**Computed volume per atom and density for a set of crystals of space group P4/mmm**

The table below collects the calculated volume per atom and density of 8 crystals of space group P4/mmm, obtained with PBEsol in VASP. Mean atomic masses are taken from the formula rather than from the calculations.

| crystal | mean atomic mass (u) | volume per atom (Å³) | density (g/cm³) |
|---|---|---|---|
| LaAgS2 | 77.7 | 22.76 | 5.7 |
| FeNi | 57.3 | 10.81 | 8.8 |
| CaBe | 24.5 | 21.09 | 1.9 |
| LuHf | 176.7 | 23.87 | 12.3 |
| Be | 9.0 | 10.73 | 1.4 |
| LaAl2Ru2B | 67.6 | 16.42 | 6.8 |
| CaMg | 32.2 | 30.55 | 1.8 |
| ScIn | 79.9 | 21.56 | 6.2 |

Of the crystals listed, LuHf has the highest density, 12.3 g/cm³, and Be the lowest, 1.4 g/cm³. Broadly, the mean atomic mass and the density move in the same direction: the higher the one, the higher the other, with some exceptions. For LaAgS2, the mean atomic mass of 77.7 u exceeds the 57.3 u of FeNi, yet its density is lower, 5.7 g/cm³ against 8.8 g/cm³, contrary to the trend. A larger volume per atom explains why LaAgS2 is less dense than FeNi: its atoms take up 22.76 Å³, against 10.81 Å³, while their mean mass is the higher.